## Crystals of space group P2/m: Young's modulus and Poisson's ratio

Below are Young's modulus and Poisson's ratio of 12 crystals of space group P2/m. All values were calculated with PET-OMAD-S in UPET.

| crystal | Young's modulus (GPa) | Poisson's ratio |
|---|---|---|
| Ta3Nb | 68 | 0.4331 |
| Ag3PdSn4 | 45 | 0.4001 |
| Nb3Ag | 115 | 0.3712 |
| Au3PtSn4 | 78 | 0.3652 |
| Cd8Se5S3 | 84 | 0.3087 |
| LaSc2AlN4 | 204 | 0.2842 |
| YGa5N6 | 255 | 0.2775 |
| YAlGa2N4 | 253 | 0.2752 |
| Ti3Ta2NbC6 | 401 | 0.2430 |
| NaScZn4N4 | 196 | 0.2405 |
| BaMg2N2 | 103 | 0.2323 |
| Sc8AlInN10 | 342 | 0.2093 |

- The highest Poisson's ratio belongs to Ta3Nb (0.4331), the lowest Poisson's ratio to Sc8AlInN10 (0.2093).
- Crystals with a higher Poisson's ratio mostly have a lower Young's modulus, with some exceptions.
- One exception: the Poisson's ratio of YGa5N6 is higher than that of BaMg2N2, 0.2775 against 0.2323, yet its Young's modulus, 255 GPa, is higher than 103 GPa.
- Nb3Ag is another exception: its Poisson's ratio is higher than that of Cd8Se5S3 (0.3712 against 0.3087), yet its Young's modulus is higher (115 GPa against 84 GPa).
- For the 6 crystals that contain nitrogen, mean Poisson's ratio is 0.2532. For all others it is 0.3535.